### Calculated net spin moment per atom, volume per atom and band gap on the k-point mesh of crystals of space group Pm

I calculated the net spin moment per atom, volume per atom and band gap on the k-point mesh of 9 crystals of space group Pm with PBE+U, running VASP, and set out the values in the table below. Gaps under 0.1 eV are given as zero.

```
crystal      net moment per atom (μB)  volume per atom (Å³)  gap on the k-point mesh (eV)
MnFe3P4O16                       0.04                 11.96                           1.2
Li2V3CoO10                       0.25                 12.79                           1.0
EuHf3Mn4Ge4                      0.00                 17.40                           0.0
TiMn3P4O16                       0.54                 12.50                           0.2
V3NiAg2O10                       0.13                 13.98                           0.0
Lu3ScV4O12                       0.00                 11.09                           1.9
GdY3Fe4O12                       0.35                 11.62                           2.9
NaLiCr3O7                        0.50                 11.83                           0.0
LaFe4Bi3O12                      0.00                 12.37                           2.3
```

Between net spin moment per atom and band gap on the k-point mesh the table shows no evident connection.